Crystals of three elements: Fermi velocities

Calculations with rSCAN in GPAW give the Fermi velocities of the 9 crystals of three elements listed here. Before these calculations, the structures were relaxed with a different method, r2SCAN. The column for mean atomic mass is derived from the formula rather than from the calculations.

| crystal | structure | mean Fermi velocity (×10⁵ m/s) | mean atomic mass (u) |
|---|---|---|---|
| Cd2TeSe | P4/mmm | 4.180 | 107.8 |
| NbAlRu2 | P4/mmm | 4.487 | 80.5 |
| CoAgSn2 | P-3m1 | 5.790 | 101.1 |
| Hg2TeS | P4/mmm | 6.412 | 140.2 |
| CoAuSn2 | P-3m1 | 6.723 | 123.3 |
| ZrTiN2 | R-3m | 6.819 | 41.8 |
| LiMg2Pd | Heusler | 8.865 | 40.5 |
| Li2AuGe | F-43m | 10.073 | 70.9 |
| LiMg2Zn | Heusler | 11.420 | 30.2 |

Of the crystals in the table, LiMg2Zn has the highest Fermi velocity at 11.420 ×10⁵ m/s, and Cd2TeSe has the lowest, at 4.180 ×10⁵ m/s. On the whole, the crystals whose mean atomic mass is higher are those whose Fermi velocity is lower. The trend does not hold everywhere. Compared with NbAlRu2, CoAuSn2 has a higher mean atomic mass (123.3 u against 80.5 u), but its Fermi velocity is higher (6.723 ×10⁵ m/s against 4.487 ×10⁵ m/s). Hg2TeS and Cd2TeSe also go against the trend. Hg2TeS has the higher mean atomic mass of the two, 140.2 u against 107.8 u, and still its Fermi velocity is higher, with 6.412 ×10⁵ m/s for Hg2TeS and 4.180 ×10⁵ m/s for Cd2TeSe. On average, the Fermi velocity is 10.119 ×10⁵ m/s for the 3 crystals that contain lithium and 5.735 ×10⁵ m/s for the rest.